For 10 films with (110) faces we calculated the ionisation energy, minimum direct gap and electron affinity with r2SCAN, using VASP 6.6.1, and the results are collected in the table below. Each structure was first relaxed with PBEsol, and these calculations started from the result.

```
crystal          crystal structure                     film  ionisation energy (eV)  minimum direct gap (eV)  electron affinity (eV)
Sc3Al2N5(110)                 C2/m                   11.6 Å                    4.76                      1.0                    3.88
Sb2AsS2(110)                  C2/m                   14.7 Å                    5.22                      0.6                    4.79
Ba2AgSb(110)               Heusler                   11.6 Å                    2.83                      0.5                    2.52
Na2Mg2SbAs(110)               Pmma                    9.0 Å                    4.20                      1.4                    2.84
ScInN2(110)                 P4/mmm                    4.6 Å                    3.86                      0.9                    3.56
Al5Ga2N7(110)                    –  11 Å, Ga at the surface                    6.19                      3.0                    3.30
KNaCl2(110)                      –   9 Å, Na at the surface                    6.62                      4.9                    1.70
YbH2(110)                     Pnma                    8.9 Å                    5.07                      3.5                    1.59
SnC(110)               zinc blende          5.3 Å, H-capped                    4.83                      2.8                    2.25
Mg2Sn(110)            antifluorite                   14.3 Å                    3.86                      0.4                    3.46
```

- Across the table, the minimum direct gap ranges from 0.4 eV for Mg2Sn(110) to 4.9 eV for KNaCl2(110).
- There is a general tendency for the minimum direct gap to be larger where the ionisation energy is higher.
- Sb2AsS2(110) and Na2Mg2SbAs(110) go against this tendency: with an ionisation energy of 5.22 eV, Sb2AsS2(110) exceeds Na2Mg2SbAs(110) (4.20 eV) in this respect, yet its minimum direct gap, 0.6 eV, is smaller than that of Na2Mg2SbAs(110), 1.4 eV.